Crystals of space group C222: formation energy, bulk modulus and shear modulus

For 10 crystals of space group C222, the table reports the formation energy, bulk modulus and shear modulus, computed at the MACE-MPA-0 level in MACE.

```
crystal,formation energy (eV/atom),bulk modulus (GPa),shear modulus (GPa)
Ti3NbO8,-3.06,137,40.1
MgZn8CuO10,-1.57,123,36.8
Nb2MoSi6,-0.54,231,147.7
TiTa2Si6,-0.51,222,149.0
Ta2MoSi6,-0.48,264,168.0
Al8Cu2PtRu,-0.43,139,51.7
Al8Cu3Ru,-0.27,119,44.8
AuPdSn8,-0.16,52,9.9
CuPdSn8,-0.11,51,12.3
AgPdSn8,-0.11,49,7.0
```

Ta2MoSi6 shows the highest shear modulus in the set, 168.0 GPa, while AgPdSn8 shows the lowest, 7.0 GPa. A higher shear modulus goes, for most of the crystals, with a higher bulk modulus. TiTa2Si6 and Nb2MoSi6 run against the tendency: with a shear modulus of 149.0 GPa against 147.7 GPa, TiTa2Si6 has the higher shear modulus, whereas its bulk modulus, 222 GPa against 231 GPa, is lower. Separating the 3 crystals that contain silicon from the others gives mean values of the shear modulus of 154.9 GPa and 28.9 GPa, respectively. Along the series CuPdSn8 12.3 GPa, AgPdSn8 7.0 GPa, AuPdSn8 9.9 GPa, in which one element is replaced by the next one down its group, the shear modulus does not change monotonically.